The values below are calculated with PBE0@PBE in GPAW 26.7.0 and cover the minimum direct gap and ionisation energy of 12 films that contain zinc. The structures come from a prior relaxation with r2SCAN.

| crystal | crystal structure | film | minimum direct gap (eV) | ionisation energy (eV) |
|---|---|---|---|---|
| ZnCdTe2(11-20) | P3m1 | 4.4 Å | 3.9 | 6.5 |
| Zn2CdSe3(11-20) | P3m1 | 8.2 Å | 3.3 | 6.8 |
| MgZnSe2(11-20) | P3m1 | 10.4 Å | 4.0 | 7.0 |
| ZnO(110) | zinc blende | 9.7 Å | 3.5 | 7.8 |
| ZnS(110) | zinc blende | 7.6 Å | 4.4 | 7.3 |
| ZnF2(110) | rutile | 13.6 Å | 6.5 | 10.7 |
| Mg3Zn2CdTe6(10-10) | P31m | 20.1 Å | 3.1 | 6.3 |
| ZnSi2SnO6(001) | C2/c | 5.1 Å | 6.0 | 7.9 |
| ZnCd2Te2Se(010) | Imm2 | 4.4 Å | 3.0 | 6.1 |
| Zn2BeSeS2(010) | Imm2 | 16.7 Å | 4.4 | 6.9 |
| K2Zn6O7(100) | P4_2/mnm | 10.8 Å | 3.5 | 6.8 |
| Zn5SeS4(100) | Imm2 | 3.8 Å | 4.6 | 7.2 |

- Of all crystals listed, ZnF2(110) shows the highest ionisation energy, at 10.7 eV, while ZnCd2Te2Se(010) shows the lowest, at 6.1 eV.
- A higher ionisation energy largely goes together with a larger minimum direct gap, though not for every pair of crystals.
- Compared with Zn2BeSeS2(010), ZnO(110) has a higher ionisation energy (7.8 eV against 6.9 eV) but a smaller minimum direct gap (3.5 eV against 4.4 eV), contrary to the trend.
- The 3 crystals that contain tellurium have a mean ionisation energy of 6.3 eV, and the others one of 7.6 eV.